The table collects calculated minimum direct gaps for 7 crystals of three elements. The method was BLYP, and the program Quantum ESPRESSO. All structures had first been relaxed with HSE06, and the calculations were then done on them. The mean atomic mass follows from the formula of each crystal and is not among the calculated results.

```
crystal         mean atomic mass (u)  minimum direct gap (eV)
CaSi2O5 (C2/c)                  22.0                    5.469
LiInO2 (R-3m)                   38.4                    2.693
LiInS2 (R-3m)                   46.5                    1.863
Sr3SiO (Pnma)                   61.4                    0.368
CaPb2O5 (C2/c)                  66.8                    0.554
LiInSe2 (R-3m)                  69.9                    1.111
Ge2TeSe (R3m)                   88.0                    0.730
```

The minimum direct gap ranges from 0.368 eV for Sr3SiO to 5.469 eV for CaSi2O5. By and large, the mean atomic mass falls as the minimum direct gap rises in this table, so that a larger minimum direct gap usually means a lower mean atomic mass.

Compare LiInSe2 with Sr3SiO. The minimum direct gap of LiInSe2 is 1.111 eV, that of Sr3SiO 0.368 eV, and yet the mean atomic mass of LiInSe2 (69.9 u) is higher than that of Sr3SiO (61.4 u). In the series LiInO2 2.693 eV, LiInS2 1.863 eV, LiInSe2 1.111 eV, only one element changes, moving down its group, and the minimum direct gap falls at each step.